## The substitution energy, distance to the site's neighbours and change in volume per atom of lead-doped crystals

We look at the substitution energy, distance to the site's neighbours and change in volume per atom of 10 lead-doped crystals. The numbers are calculated, not measured. The method is SevenNet-0, and the program is SevenNet.

```json
[
  {"crystal": "Tl", "crystal structure": "hcp", "defect": "Pb-doped, −1% biaxial strain in the (0001) plane, cell of 36 atoms", "substitution energy (eV)": -0.1, "mean distance to neighbours (Å)": 3.502, "change in volume (%)": 0.21},
  {"crystal": "Mg", "crystal structure": "hcp", "defect": "Pb-doped, cell of 36 atoms", "substitution energy (eV)": -0.1, "mean distance to neighbours (Å)": 3.239, "change in volume (%)": 0.72},
  {"crystal": "LiMg7", "crystal structure": "P-6m2", "defect": "Pb-doped, cell of 24 atoms", "substitution energy (eV)": -0.3, "mean distance to neighbours (Å)": 3.203, "change in volume (%)": 0.96},
  {"crystal": "Ge3Sn3TeSe5", "crystal structure": "P3m1", "defect": "Pb-doped, cell of 36 atoms", "substitution energy (eV)": -0.1, "mean distance to neighbours (Å)": 3.191, "change in volume (%)": 0.43},
  {"crystal": "In7As6P", "crystal structure": "R3", "defect": "Pb-doped, cell of 28 atoms", "substitution energy (eV)": 0.6, "mean distance to neighbours (Å)": 2.817, "change in volume (%)": 1.74},
  {"crystal": "Ti2InFe4As", "crystal structure": "R-3m", "defect": "Pb-doped, cell of 32 atoms", "substitution energy (eV)": 1.0, "mean distance to neighbours (Å)": 2.814, "change in volume (%)": 0.30},
  {"crystal": "AlIn5As2P4", "crystal structure": "Cm", "defect": "Pb-doped, cell of 36 atoms", "substitution energy (eV)": 0.8, "mean distance to neighbours (Å)": 2.735, "change in volume (%)": 1.28},
  {"crystal": "CaNiH3", "crystal structure": "cubic perovskite", "defect": "Pb-doped, cell of 40 atoms", "substitution energy (eV)": 3.4, "mean distance to neighbours (Å)": 2.641, "change in volume (%)": -0.18},
  {"crystal": "AlInO3", "crystal structure": "R3c", "defect": "Pb-doped, cell of 40 atoms", "substitution energy (eV)": 2.2, "mean distance to neighbours (Å)": 2.314, "change in volume (%)": 0.79},
  {"crystal": "GaAlN2", "crystal structure": "C222", "defect": "Pb-doped, −0.5% biaxial strain in the (110) plane, cell of 32 atoms", "substitution energy (eV)": 5.8, "mean distance to neighbours (Å)": 2.192, "change in volume (%)": 2.67}
]
```

Crystals with a higher substitution energy mostly have a smaller distance to the site's neighbours. This is a tendency, not a strict rule. An exception appears with Pb-doped Tl and Pb-doped LiMg7. Of the two, Pb-doped Tl has the higher substitution energy: -0.1 eV versus -0.3 eV. Its distance to the site's neighbours, however, is larger: 3.502 Å versus 3.203 Å.

Each defect is neutral. The reference for its energy is exchange of atoms with the pure elements.